## Crystals of space group Pmc2_1: densities of states near the Fermi level

The table below lists the densities of states near the Fermi level of 7 crystals of space group Pmc2_1, calculated with AM05 in SIESTA 5.4.2. The calculations were performed on crystal structures that had first been relaxed with PBEsol. It should be kept in mind that the mean atomic mass follows from the formula and is therefore not an outcome of the calculations.

\begin{tabular}{lrr}
\hline
crystal & mean atomic mass (u) & DOS within 0.2 eV of the Fermi level (states/eV per atom) \\
\hline
Ta2SiGe & 115.7 & 0.71 \\
Mn2AsP & 53.9 & 0.53 \\
TiPdSi2 & 52.6 & 0.43 \\
CoCuSi2 & 44.7 & 0.30 \\
Ti2SiGe & 49.1 & 0.28 \\
PdPtGe2 & 111.7 & 0.24 \\
NiPtSi2 & 77.5 & 0.23 \\
\hline
\end{tabular}

The highest density of states near the Fermi level in the table belongs to Ta2SiGe, at 0.71 states/eV per atom, while the lowest is that of NiPtSi2, at 0.23 states/eV per atom. There is no evident relation in this table between the density of states near the Fermi level of a crystal and its mean atomic mass.